The table lists the maximum atomic spin moment, density of states near the Fermi level, formation energy and Fermi velocity of 7 crystals of three elements. All values were calculated with PBE in GPAW.

<table>
<tr><th>crystal</th><th>structure</th><th>max. spin moment of an atom (μB)</th><th>DOS within 0.2 eV of the Fermi level (states/eV per atom)</th><th>formation energy (eV/atom)</th><th>mean Fermi velocity (×10⁵ m/s)</th></tr>
<tr><td>AlFe2W</td><td>Heusler</td><td>0.5</td><td>0.80</td><td>-0.201</td><td>1.837</td></tr>
<tr><td>AlCo2Ni</td><td>Pmmm</td><td>1.2</td><td>1.29</td><td>-0.168</td><td>1.992</td></tr>
<tr><td>CoNi2Sn</td><td>F-43m</td><td>1.0</td><td>1.45</td><td>-0.006</td><td>2.104</td></tr>
<tr><td>CoNiPd2</td><td>Cmmm</td><td>2.0</td><td>1.43</td><td>0.057</td><td>2.462</td></tr>
<tr><td>CoCu2Ag</td><td>C2/m</td><td>1.6</td><td>0.86</td><td>0.251</td><td>3.000</td></tr>
<tr><td>Mn2FeSn</td><td>Heusler</td><td>2.8</td><td>0.55</td><td>0.133</td><td>3.696</td></tr>
<tr><td>MnCoS2</td><td>R-3m</td><td>3.9</td><td>0.51</td><td>-0.268</td><td>4.394</td></tr>
</table>

In most pairs of crystals, the one with the higher Fermi velocity also had the larger maximum atomic spin moment. Not every pair followed it. CoNi2Sn had a higher Fermi velocity than AlCo2Ni (2.104 ×10⁵ m/s against 1.992 ×10⁵ m/s), but a maximum atomic spin moment of 1.0 μB, which was smaller than the 1.2 μB of AlCo2Ni. The maximum atomic spin moment ranged from 0.5 μB for AlFe2W to 3.9 μB for MnCoS2.